### Computed lattice parameter c and mean nearest-neighbour distance for a set of crystals of space group P4/m that contain boron

The table below lists the lattice parameter c and mean nearest-neighbour distance of 10 crystals of space group P4/m that contain boron, all calculated with MACE-MPA-0 in MACE 0.3.16.

| crystal | c (Å) | mean nearest-neighbour distance (Å) |
|---|---|---|
| LaNdB4C4 | 3.885 | 1.78 |
| LaYB4C4 | 3.762 | 1.77 |
| CaMnB4C4 | 3.669 | 1.75 |
| LaScB4C4 | 3.609 | 1.76 |
| CaZrB4C4 | 3.410 | 1.73 |
| CaTiB4C4 | 3.358 | 1.72 |
| CaHfB4C4 | 3.340 | 1.73 |
| FeCoMo4B4 | 3.230 | 2.12 |
| CaTaB4C4 | 3.215 | 1.72 |
| Mg4CoNiIr10B4 | 2.912 | 2.29 |

As far as this table goes, lattice parameter c and mean nearest-neighbour distance appear unrelated. Of all the crystals listed, LaNdB4C4 has the largest lattice parameter c (3.885 Å) and Mg4CoNiIr10B4 the smallest lattice parameter c (2.912 Å).